Current results on mean nearest-neighbour distance and surface energy for films with (110) faces

Below are the mean nearest-neighbour distance and surface energy for 6 films with (110) faces. I obtained every value from MEAM calculations run in LAMMPS 22 Jul 2025.

| crystal | crystal structure | film | mean nearest-neighbour distance (Å) | surface energy (J/m²) |
|---|---|---|---|---|
| Fe2Co(110) | Cmme | 5.8 Å | 2.382 | 2.373 |
| Co(110) | fcc | 16.2 Å | 2.456 | 2.086 |
| NiCu(110) | P4/mmm | 8.7 Å | 2.484 | 1.575 |
| CoCu3(110) | P4/mmm | 5.2 Å | 2.502 | 1.531 |
| Ti(110) | fcc | 17.2 Å | 2.865 | 2.272 |
| Ca(110) | fcc | 7.8 Å | 3.838 | 0.475 |

Broadly, a crystal with a larger mean nearest-neighbour distance has a lower surface energy in these results. The trend fails for Ti(110) and NiCu(110). Ti(110) leads in mean nearest-neighbour distance, 2.865 Å to 2.484 Å, and yet its surface energy of 2.272 J/m² is higher than the 1.575 J/m² of NiCu(110). The mean nearest-neighbour distance ranges from 2.382 Å for Fe2Co(110) to 3.838 Å for Ca(110).